### Minimum direct gap and c-axis phonon-limited hole mobility at 300 K of crystals of two elements

Below are minimum direct gap and c-axis phonon-limited hole mobility at 300 K of 10 crystals of two elements. None of the values is measured. They were computed in VASP with r2SCAN+D3(BJ). For the mobility, the bands were fitted to HSE06 in VASP, and the electron–phonon couplings come from a GGA in Quantum ESPRESSO.

```
crystal,structure,minimum direct gap (eV),c-axis phonon-limited hole mobility at 300 K (cm²/(V s))
PtS2,P6_3mc,1.260,41
HfSe2,CdI2 type,1.789,44
HfS2,CdI2 type,2.239,47
Sb2S3,P-3m1,0.619,50
BeS,P-3m1,5.218,102
AlSe,R3m,2.703,139
BeSe,wurtzite,4.650,189
WSe2,P6_3/mmc,1.607,326
WS2,P6_3/mmc,1.896,609
InTe,R3m,0.739,719
```

The minimum direct gap and the c-axis phonon-limited hole mobility at 300 K show no clear relation in this table. At the top of the c-axis phonon-limited hole mobility at 300 K range is InTe, with 719 cm²/(V s). At the bottom is PtS2, with 41 cm²/(V s).